I ran LDA calculations in FLEUR MaX-R8.1 for 6 crystals of the Cu3Au type that contain nickel and collected their density of states near the Fermi level and net spin moment per atom in the table below. The geometries come from an earlier relaxation with PBEsol. The mean atomic mass in the table is not a calculated result. It follows from the formula.

<table>
<tr><th>crystal</th><th>DOS within 0.2 eV of the Fermi level (states/eV per atom)</th><th>net moment per atom (μB)</th><th>mean atomic mass (u)</th></tr>
<tr><td>Fe3Ni</td><td>1.702</td><td>1.33</td><td>57</td></tr>
<tr><td>FeNi3</td><td>0.804</td><td>1.15</td><td>58</td></tr>
<tr><td>Ni3Au</td><td>1.739</td><td>0.39</td><td>93</td></tr>
<tr><td>CoNi3</td><td>1.528</td><td>0.89</td><td>59</td></tr>
<tr><td>Ni3Pt</td><td>1.793</td><td>0.47</td><td>93</td></tr>
<tr><td>ScNi3</td><td>1.234</td><td>0.00</td><td>55</td></tr>
</table>

Of all entries, Fe3Ni comes out with the largest net spin moment per atom (1.33 μB). The smallest net spin moment per atom is that of ScNi3, at 0.00 μB. I see no clear relation between net spin moment per atom and density of states near the Fermi level in this table.